Crystals of space group P2/m: density and Fermi velocity

All 7 crystals of space group P2/m in the table were run through VASP with PBE to obtain their density and Fermi velocity.

| crystal | density (g/cm³) | mean Fermi velocity (×10⁵ m/s) |
|---|---|---|
| Au2PdPt | 17.4 | 5.0 |
| TaRe2Mo | 17.0 | 5.3 |
| TiTaRe2 | 15.8 | 5.2 |
| HfVMo2 | 10.6 | 3.8 |
| MnFeCo2 | 8.2 | 2.7 |
| Ti2RuMo | 7.9 | 3.6 |
| Ti2CoMo | 7.2 | 2.9 |

Looking down the density column, the values run from 7.2 g/cm³ for Ti2CoMo to 17.4 g/cm³ for Au2PdPt. On the whole, density and Fermi velocity rise together. Where the density is higher, the Fermi velocity is mostly higher too. An exception is Au2PdPt against TaRe2Mo. Its density is higher (17.4 g/cm³ against 17.0 g/cm³), yet its Fermi velocity is lower (5.0 ×10⁵ m/s against 5.3 ×10⁵ m/s).